**Work function and density of states near the Fermi level calculated for sheets that contain tellurium**

Calculated values of work function and density of states near the Fermi level are given below for 8 sheets that contain tellurium. All were obtained with rev-vdW-DF2 using CP2K. Structural relaxation was carried out in advance with PBE+D3(BJ).

```
crystal             form  work function (eV)  DOS within 0.2 eV of the Fermi level (states/eV per atom)
WTe2            2 layers                 4.4                                                       0.19
WMoTe4      single layer                 3.7                                                       0.18
WMo3Te7Se   single layer                 4.4                                                       0.28
NbTeSe          2 layers                 4.4                                                       0.98
Hf2Te2SeS   single layer                 5.0                                                       0.18
ZrHfTe2Se2      4 layers                 4.9                                                       0.19
MoTe2           3 layers                 4.5                                                       0.32
NbWTe4          4 layers                 5.1                                                       0.51
```

The largest work function in the table is found for NbWTe4 (5.1 eV), the smallest for WMoTe4 (3.7 eV). The values in the table give no indication of a clear link between the work function and the density of states near the Fermi level. The 3 crystals that contain molybdenum have a mean work function of 4.2 eV, the others one of 4.8 eV.